# On the band gap, electron affinity and ionisation energy of films with (010) faces

Set out below are the band gap, electron affinity and ionisation energy of 9 films with (010) faces. Every value was calculated with GPAW 26.7.0, using PBE+D3. Before these calculations, the structures were relaxed using PBEsol.

| crystal | crystal structure | film | band gap (eV) | electron affinity (eV) | ionisation energy (eV) |
|---|---|---|---|---|---|
| BiSbTe2Se(010) | Cm | 6.4 Å | 0.2 | 4.162 | 4.37 |
| GaInN2(010) | Pmc2_1 | 17.5 Å | 0.5 | 4.577 | 5.12 |
| AlGaInSb3(010) | Cm | 19.9 Å | 0.6 | 3.795 | 4.42 |
| Ga3InSbAs3(010) | Cm | 10.4 Å | 0.7 | 4.130 | 4.82 |
| Al2GaP3(010) | – | 12 Å, P at the surface | 1.3 | 4.310 | 5.57 |
| Li2AlGaO4(010) | C2/m | 7.1 Å | 2.7 | 3.091 | 5.76 |
| AlGaPN(010) | Cm | 3.5 Å | 2.7 | 3.105 | 5.79 |
| GeTe2O6(010) | P2_1/c | 6.9 Å | 2.7 | 3.740 | 6.44 |
| AlHO2(010) | Pnma | 7.1 Å | 4.0 | 2.540 | 6.50 |

On the whole, crystals with a higher ionisation energy also have a larger band gap, though the tendency is not without exceptions. Compare GaInN2(010) with AlGaInSb3(010): the ionisation energy is higher for GaInN2(010) (5.12 eV, against 4.42 eV), whereas the band gap is smaller (0.5 eV, against 0.6 eV). If one separates the 3 crystals that contain oxygen from the others, the mean band gap is 3.1 eV in the first group and 1.0 eV in the second. No crystal in the table exceeds AlHO2(010) in band gap (4.0 eV), and none falls below BiSbTe2Se(010) (0.2 eV).